## The densities of states near the Fermi level of crystals of space group P4_2/mnm

The table collects calculated densities of states near the Fermi level for 9 crystals of space group P4_2/mnm. The method was r2SCAN, and the program VASP 6.6.1. Before these calculations, the structures were relaxed with PBEsol. Note the difference in kind: the mean atomic mass comes from the formula, not from the calculations.

```
crystal,mean atomic mass (u),DOS within 0.2 eV of the Fermi level (states/eV per atom)
MoO2,43,0.2
BiO2,80,0.4
VO2,28,0.4
NbO2,42,0.5
WS2,83,0.5
RuO2,44,0.5
Au2C,135,0.7
CuO,40,1.0
NiO,37,1.1
```

The highest density of states near the Fermi level in the table belongs to NiO, at 1.1 states/eV per atom, and the lowest to MoO2, at 0.2 states/eV per atom. There is no obvious connection here between density of states near the Fermi level and mean atomic mass.